# Calculated formation energy, Debye temperature and bulk modulus for crystals that contain potassium

For 8 crystals that contain potassium I computed the formation energy, Debye temperature and bulk modulus with LDA in CP2K 2026.2, and the results are collected in the table below.

| crystal | structure | formation energy (eV/atom) | elastic Debye temperature (K) | bulk modulus (GPa) |
|---|---|---|---|---|
| RbKTe | half-Heusler | -1.0323 | 133 | 15 |
| K2Te | antifluorite | -1.0554 | 156 | 16 |
| KTlBr2 | P-3m1 | -1.5248 | 128 | 22 |
| KHgSb | P6_3/mmc | -0.3984 | 170 | 27 |
| KInSe2 | I4/mcm | -0.9201 | 204 | 28 |
| RbKSn2O3 | R-3m | -1.5522 | 263 | 37 |
| KScTe2 | R-3m | -1.3404 | 235 | 37 |
| RbKAlAgF6 | F-43m | -2.9640 | 279 | 69 |

The Debye temperature spans from 128 K for KTlBr2 up to 279 K for RbKAlAgF6. On the whole, a higher bulk modulus goes along with a higher Debye temperature in this set. The trend breaks for KTlBr2 relative to RbKTe, where a higher bulk modulus (22 GPa rather than 15 GPa) comes with a Debye temperature that is lower, namely 128 K rather than 133 K.